Table of electron affinity, minimum direct gap and ionisation energy for films that contain sodium

Below are the electron affinity, minimum direct gap and ionisation energy of 14 films that contain sodium. All values were calculated with PBE using VASP 6.6.1. Structures used here come from an earlier relaxation with PBEsol.

```
crystal,crystal structure,film,electron affinity (eV),minimum direct gap (eV),ionisation energy (eV)
Na3SbSe4(001),I-43m,18.5 Å,4.521,1.10,5.6
Na3Ag2Cl5(001),–,"14 Å, Ag at the surface",4.029,3.06,5.8
NaNbO3(11-20),R3c,11.0 Å,3.930,2.54,6.5
NaLiS2(010),C2/m,11.4 Å,3.584,1.42,4.7
NaAgO(110),half-Heusler,5.9 Å,3.302,0.41,3.7
Na2CdCl4(010),Pbam,17.7 Å,3.258,4.00,7.2
NaAgBrCl(11-20),R3m,8.1 Å,3.160,2.42,5.6
NaBiS2(11-20),R-3m,8.0 Å,2.895,2.00,4.7
Na3Li2Cl5(001),–,"14 Å, Li at the surface",2.160,5.12,7.2
BaNaP(10-10),P-62m,20.4 Å,1.754,0.56,2.3
NaCl(001),–,"14 Å, Na at the surface",1.605,5.09,6.7
NaLiCl2(110),P4/mmm,5.4 Å,1.527,5.41,6.9
RbNaLi2O2(100),Pmn2_1,3.4 Å,1.335,1.52,2.8
K2Na3Cl5(001),–,"14 Å, K at the surface",0.840,4.70,5.5
```

Crystals with a higher ionisation energy mostly have a larger minimum direct gap as well. Na3SbSe4(001) and NaBiS2(11-20) go against this tendency. The ionisation energy of Na3SbSe4(001) is higher (5.6 eV against 4.7 eV), but its minimum direct gap is smaller (1.10 eV against 2.00 eV). A further exception is NaNbO3(11-20): its ionisation energy of 6.5 eV is higher than the 5.5 eV of K2Na3Cl5(001), yet its minimum direct gap, 2.54 eV, is smaller than that of K2Na3Cl5(001) (4.70 eV). For NaAgBrCl(11-20), ionisation energy is 5.6 eV and minimum direct gap is 2.42 eV. For K2Na3Cl5(001), ionisation energy is nearly the same at 5.5 eV, while minimum direct gap is clearly different at 4.70 eV. Minimum direct gap ranges from 0.41 eV for NaAgO(110) to 5.41 eV for NaLiCl2(110). A mean minimum direct gap of 4.26 eV is found for the 7 crystals that contain chlorine, against 1.36 eV for the others.